**Lattice parameter a and density, crystals of space group P3m1 that contain nitrogen**

The table lists lattice parameter a and density for 13 crystals of space group P3m1 that contain nitrogen, calculated with PBE in VASP.

```
crystal     a (Å)  density (g/cm³)
InBPN      3.3752            5.016
Al2GaSb2N  3.9761            4.567
B2SbN      3.2281            5.343
TaV4CN4    2.8166            8.107
Na4PBr2N   4.1739            2.620
Al3In3PN5  3.4038            5.030
CdSiSbN    3.9126            5.271
HfTaV2N4   2.9313           10.771
Zr3WMo2N6  3.0016            9.000
InAlN2     3.3472            5.313
NbVN       3.0200            7.132
GaIn3AsN3  3.6247            6.214
Ga3SbN2    3.2052            5.857
```

The largest lattice parameter a belongs to Na4PBr2N (4.1739 Å), the smallest lattice parameter a to TaV4CN4 (2.8166 Å). A higher density generally goes with a smaller lattice parameter a here, though not in every case. One exception: the density of GaIn3AsN3 is higher than that of InAlN2, 6.214 g/cm³ against 5.313 g/cm³, yet its lattice parameter a, 3.6247 Å, is larger than 3.3472 Å. CdSiSbN and InBPN give another counterexample. The density of CdSiSbN, 5.271 g/cm³, is higher than the 5.016 g/cm³ of InBPN, while the lattice parameter a of CdSiSbN, 3.9126 Å, is larger than the 3.3752 Å of InBPN. PBE tends to give slightly larger volumes than measured. Densities are then slightly too low.